Table of minimum direct gap, electron affinity, surface energy and ionisation energy for films that contain antimony

The table lists the minimum direct gap, electron affinity, surface energy and ionisation energy of 13 films that contain antimony, all calculated with PBE in the unnamed plane-wave code.

```
crystal               crystal structure    film  minimum direct gap (eV)  electron affinity (eV)  surface energy (J/m²)  ionisation energy (eV)
Bi2Sb2Te5Se(010)                     Cm   4.3 Å                    1.524                     3.5                   0.17                    5.00
CaZn2Sb2(10-11)                   P-3m1  13.8 Å                    0.472                     3.6                   0.28                    3.95
Al3InSb2P2(010)                      Cm   4.2 Å                    1.812                     3.7                   0.46                    5.39
CdSb(001)                          Pbca   8.7 Å                    0.746                     3.8                   0.23                    4.46
Ge2Sb2Te5(010)                       Cm   6.1 Å                    0.772                     3.8                   0.08                    4.54
GaInSb2(11-20)                     P3m1   9.1 Å                    0.976                     3.8                   0.30                    4.76
GaSb(110)                   zinc blende   4.4 Å                    1.280                     3.9                   0.36                    4.82
Sb4Te3Se3(010)                     C2/m   8.3 Å                    1.161                     4.0                   0.18                    5.04
In2SbAs(100)                      P-4m2  11.4 Å                    0.401                     4.2                   0.39                    4.58
Al6SbAs3P2(010)                      Cm   6.1 Å                    1.149                     4.4                   0.69                    5.30
Ga2InSbAs2(11-20)                  P3m1   6.4 Å                    0.666                     4.5                   0.47                    4.87
Al3In3Sb2AsP3(10-10)               P31m   6.3 Å                    0.955                     4.5                   0.38                    5.12
BaSb2O6(11-20)                    P-31m   8.1 Å                    2.087                     4.8                   0.97                    6.91
```

Sorting the table by surface energy shows the electron affinity increasing for the most part. A departure from this is found for Al3InSb2P2(010) and Sb4Te3Se3(010). Although the surface energy of Al3InSb2P2(010) is higher (0.46 J/m² versus 0.18 J/m²), its electron affinity is smaller (3.7 eV versus 4.0 eV). No crystal in the table exceeds BaSb2O6(11-20) in surface energy (0.97 J/m²), and none falls below Ge2Sb2Te5(010) (0.08 J/m²). The 3 crystals that contain tellurium have a mean surface energy of 0.14 J/m², the remainder one of 0.45 J/m².